Calculations with VASP 6.6.1 at the PBE level yielded the formation energy and lattice parameter a reported below for 10 crystals of space group I-43m that contain cobalt. The mean atomic mass given in the table follows from the composition alone and does not depend on the calculations.

```
crystal     mean atomic mass (u)  formation energy (eV/atom)  a (Å)
Nd3Ga4Co4                     86                       -0.43   7.41
Zn3Co8Au2                     82                        0.12   8.73
Dy3Al4Co4                     76                       -0.42   7.29
Zn8Co5                        63                        0.00   8.73
HoMn16Co12                    60                        0.10   8.72
SmMn16Co12                    60                        0.15   8.75
Mn24AlCo4                     55                       -0.01   8.61
MgAl12Co16                    45                       -0.21   8.97
HoMg16Co12                    43                        0.07   9.78
Al8Fe3Co2                     39                       -0.29   8.79
```

Among the crystals in the table, HoMg16Co12 has the largest lattice parameter a (9.78 Å), whereas Dy3Al4Co4 has the smallest (7.29 Å). The mean atomic mass tends to decrease as the lattice parameter a increases, so that crystals whose lattice parameter a is larger mostly show a lower mean atomic mass.

Not all pairs follow the trend. For Zn3Co8Au2, the lattice parameter a is larger than for Mn24AlCo4 (8.73 Å against 8.61 Å), while the mean atomic mass of Zn3Co8Au2 (82 u) is higher than that of Mn24AlCo4 (55 u). While the lattice parameter a hardly differs between Zn3Co8Au2 (8.73 Å) and HoMn16Co12 (8.72 Å), the mean atomic mass does, being 82 u for the former and 60 u for the latter.